In the following table, 7 crystals of space group P4/nmm that contain phosphorus are compared by their lattice parameter a and density of states near the Fermi level. These values come from calculations with PBE in CP2K. Unlike the other columns, the mean atomic mass was not calculated in the runs but simply worked out from the formula.

```json
[
  {"crystal": "CeRh2P2", "mean atomic mass (u)": 81.58, "a (Å)": 4.189, "DOS within 0.2 eV of the Fermi level (states/eV per atom)": 1.1},
  {"crystal": "ZrCoP2", "mean atomic mass (u)": 53.03, "a (Å)": 3.597, "DOS within 0.2 eV of the Fermi level (states/eV per atom)": 0.6},
  {"crystal": "LiFeP", "mean atomic mass (u)": 31.25, "a (Å)": 3.694, "DOS within 0.2 eV of the Fermi level (states/eV per atom)": 0.5},
  {"crystal": "LaFePO", "mean atomic mass (u)": 60.43, "a (Å)": 3.946, "DOS within 0.2 eV of the Fermi level (states/eV per atom)": 0.4},
  {"crystal": "LuFePO", "mean atomic mass (u)": 69.45, "a (Å)": 3.796, "DOS within 0.2 eV of the Fermi level (states/eV per atom)": 0.4},
  {"crystal": "CuAuP", "mean atomic mass (u)": 97.16, "a (Å)": 4.159, "DOS within 0.2 eV of the Fermi level (states/eV per atom)": 0.4},
  {"crystal": "P2Te2O", "mean atomic mass (u)": 66.63, "a (Å)": 3.778, "DOS within 0.2 eV of the Fermi level (states/eV per atom)": 0.3}
]
```

On the whole, the mean atomic mass tends to be higher where the lattice parameter a is larger. An exception is CeRh2P2: its lattice parameter a is larger than that of CuAuP (4.189 Å against 4.159 Å), yet its mean atomic mass is lower (81.58 u against 97.16 u). CeRh2P2 has the largest lattice parameter a in the table (4.189 Å), while the smallest lattice parameter a belongs to ZrCoP2 (3.597 Å).